Results for crystals that contain tungsten: mean nearest-neighbour distance and density

For 14 crystals that contain tungsten, the mean nearest-neighbour distance and density were calculated with PBE, using CP2K. The results are given in the table below. The mean atomic mass is given by the formula of each crystal and does not come from the calculations.

| crystal | mean nearest-neighbour distance (Å) | density (g/cm³) | mean atomic mass (u) |
|---|---|---|---|
| ReW7 (P-4m2) | 2.599 | 18.95 | 184.14 |
| Ta2W (CdI2 type) | 2.802 | 17.43 | 181.91 |
| W3Mo (R-3m) | 2.745 | 16.84 | 161.87 |
| AlW3 (P2/m) | 2.697 | 15.25 | 144.63 |
| Ru2W (cubic Laves) | 2.664 | 14.17 | 128.66 |
| W2MoSiGe5 (C2) | 2.635 | 10.34 | 94.98 |
| ZrW3Si4 (Pmm2) | 2.547 | 9.89 | 94.39 |
| TaWMo2Si4Ge4 (Imm2) | 2.670 | 8.93 | 79.96 |
| W3Mo2Si10 (C2/m) | 2.605 | 8.33 | 68.28 |
| ZrTiW2Si4 (Pmm2) | 2.599 | 8.12 | 77.39 |
| WO3 (P2_1/c) | 1.792 | 6.87 | 57.96 |
| RuWO5 (I4mm) | 1.852 | 5.03 | 52.13 |
| CrWO6 (P4/n) | 1.723 | 4.84 | 41.48 |
| W3MoS12 (P4/mmm) | 2.330 | 4.20 | 64.51 |

Crystals with a higher mean atomic mass tend to have a higher density as well. The tendency does not hold for every pair. For W3MoS12, the mean atomic mass is higher than for RuWO5 (64.51 u and 52.13 u), but the density is lower (4.20 g/cm³ and 5.03 g/cm³).

The heavier atoms of W3MoS12 would by themselves raise its density. Its volume per atom, however, is 25.5 Å³, against 17.2 Å³ for RuWO5, and this is what makes W3MoS12 the less dense of the two. Among these crystals, the density of ReW7 is the highest, at 18.95 g/cm³. That of W3MoS12 is the lowest, at 4.20 g/cm³.

Volumes calculated with PBE are as a rule slightly larger than measured ones, so the densities come out slightly too low.